Computed electron affinity, ionisation energy and minimum direct gap for films that contain silicon

For 9 films that contain silicon, the electron affinity, ionisation energy and minimum direct gap were computed with LDA using GPAW 26.7.0, and the results are given in the table. The geometries come from an earlier relaxation with PBE.

| crystal | crystal structure | film | electron affinity (eV) | ionisation energy (eV) | minimum direct gap (eV) |
|---|---|---|---|---|---|
| HfSiO4(110) | I4_1/amd | 4.7 Å | 4.42 | 8.14 | 3.7 |
| SiGeO4(100) | Cmmm | 6.1 Å | 5.47 | 8.47 | 3.0 |
| Si2N2O(010) | Cmc2_1 | 8.3 Å | 3.62 | 6.63 | 3.1 |
| SiO2(110) | rutile | 12.0 Å | 4.44 | 8.29 | 3.9 |
| SnSiO4(010) | Cmmm | 9.8 Å | 6.16 | 7.22 | 1.1 |
| Si3Sn(11-20) | P3m1 | 12.2 Å, H-capped | 3.80 | 4.55 | 1.2 |
| Si3GeSn2C4(11-20) | P3m1 | 3.4 Å | 4.00 | 4.82 | 0.8 |
| SiS2(110) | – | 10 Å, S at the surface | 4.17 | 6.55 | 2.4 |
| SiSe2(110) | I-42d | 8.5 Å | 4.55 | 6.35 | 1.8 |

The highest ionisation energy belongs to SiGeO4(100) (8.47 eV), the lowest to Si3Sn(11-20) (4.55 eV). In most cases, a crystal with a larger minimum direct gap than another also has the higher ionisation energy of the two. Against this tendency, the ionisation energy of HfSiO4(110) is lower than that of SiGeO4(100), 8.14 eV as opposed to 8.47 eV, even though HfSiO4(110) has the larger minimum direct gap of the two (3.7 eV as opposed to 3.0 eV). The 5 crystals that contain oxygen have a mean ionisation energy of 7.75 eV, compared with 5.57 eV for the rest.